### Screening of point defects in crystals that contain bromine by defect formation energy, outward shift of the neighbours and gap between filled and empty levels

For this screening we calculated the defect formation energy, outward shift of the neighbours and gap between filled and empty levels of 8 point defects in crystals that contain bromine using r2SCAN as implemented in the unnamed plane-wave code, and the results are collected in the table.

```
crystal,crystal structure,defect,defect formation energy (eV),mean outward shift of neighbours (Å),gap between filled and empty levels (eV)
Li5BrCl4,I4/mmm,"Br-on-Cl antisite (site 1 of 2), cell of 50 atoms",0.5,0.09,6.611
Zr4BrN4Cl3,–,"Br-on-Cl antisite (site 2 of 2), sheet, cell of 36 atoms",0.4,0.00,2.247
RbSn2AsBr2,P-6m2,"Sn vacancy, cell of 23 atoms",-0.1,-0.10,0.731
RbAuIBr2,P-1,"Au-on-I antisite, cell of 30 atoms",1.5,-0.36,0.658
CsVBr3,P6_3/mmc,"V vacancy, cell of 29 atoms",1.6,0.27,0.301
MoPBr,–,"P vacancy, sheet, cell of 35 atoms",2.0,0.07,0.000
LiBr,rock salt,"Li vacancy, cell of 53 atoms",0.8,0.07,0.000
Na2BrF,R-3m,"Na vacancy, cell of 51 atoms",3.8,0.33,0.000
```

The defect formation energy spans from -0.1 eV for the Sn vacancy in RbSn2AsBr2 up to 3.8 eV for the Na vacancy in Na2BrF. On the whole, the defect formation energy and the gap between filled and empty levels run against each other: where the defect formation energy is higher, the gap between filled and empty levels tends to be smaller. Compare the Br-on-Cl antisite in Li5BrCl4 with the Sn vacancy in RbSn2AsBr2: the defect formation energy is higher for the Br-on-Cl antisite in Li5BrCl4 (0.5 eV against -0.1 eV), while the gap between filled and empty levels is larger (6.611 eV against 0.731 eV). Defect energies are for neutral defects, with atoms exchanged with the pure elements.